### Crystals that contain sulfur: elastic constant C13, elastic constant C12 and band gap

Using the unnamed code at the PBEsol level, we obtain the elastic constant C13, elastic constant C12 and band gap for 16 crystals that contain sulfur. The table below summarizes them.

| crystal | structure | C13 (GPa) | C12 (GPa) | band gap (eV) |
|---|---|---|---|---|
| HfSiS | P4/nmm | 83 | 94.5 | 0.00 |
| Hf2SiGeS2 | P-4m2 | 82 | 86.8 | 0.00 |
| Al2CuAgS4 | I-4 | 71 | 69.9 | 1.63 |
| InAgS2 | R-3m | 63 | 62.6 | 0.00 |
| Zn6SeS5 | P-4m2 | 63 | 36.4 | 1.84 |
| BeAg2SnS4 | I-4 | 61 | 63.8 | 0.85 |
| Cd3SeS2 | P-3m1 | 59 | 56.4 | 0.00 |
| Cd2SeS | R-3m | 57 | 55.0 | 0.00 |
| Sn2SeS | R-3m | 46 | 29.8 | 0.00 |
| Sr2MgS3 | P-3m1 | 39 | 40.1 | 2.30 |
| Hg6TeSeS4 | P3m1 | 39 | 47.9 | 0.00 |
| Cd3TeSeS | P3m1 | 35 | 41.8 | 0.00 |
| TlBiS2 | P6_3/mmc | 34 | 34.8 | 0.32 |
| AlGaS5 | I-4 | 15 | -15.3 | 2.03 |
| Al3S2 | R32 | 14 | 66.6 | 0.00 |
| KInS2 | I4/mcm | 8 | 10.9 | 2.15 |

HfSiS shows the highest elastic constant C12 in the table (94.5 GPa), while AlGaS5 shows the lowest (-15.3 GPa). The elastic constant C12 and the elastic constant C13 largely move together: where the elastic constant C12 is higher, the elastic constant C13 is usually higher too. Compare Al3S2 with Zn6SeS5. The elastic constant C12 of Al3S2 is higher (66.6 GPa against 36.4 GPa), while its elastic constant C13 is lower (14 GPa against 63 GPa).